## Table of effective hole mass and minimum direct gap for crystals that contain gallium

Below you'll find 7 crystals that contain gallium with their effective hole mass and minimum direct gap. These are calculated values. The method was PBEsol+D3(BJ), run in SIESTA 5.4.2. Before these calculations, the structures were relaxed with PBE.

```
crystal             hole mass (mₑ)  minimum direct gap (eV)
AlGaIn2O6 (P-6m2)             1.85                     1.77
Al3GaIn2N6 (P3m1)             0.51                     1.06
Al2Ga2AsP3 (Fmm2)             0.25                     1.57
AlGa2In3N6 (Cm)               0.24                     0.61
Al3Ga3As2P4 (Pmm2)            0.22                     1.45
AlGa2In3P6 (Cm)               0.21                     0.83
Al3GaInAs5 (R3m)              0.13                     0.34
```

Crystals with a larger minimum direct gap mostly have a larger effective hole mass as well. It is a tendency, not a strict rule. Al2Ga2AsP3 and Al3GaIn2N6 go against this. Al2Ga2AsP3 has the larger minimum direct gap, 1.57 eV against 1.06 eV. Yet its effective hole mass is smaller, 0.25 mₑ against 0.51 mₑ.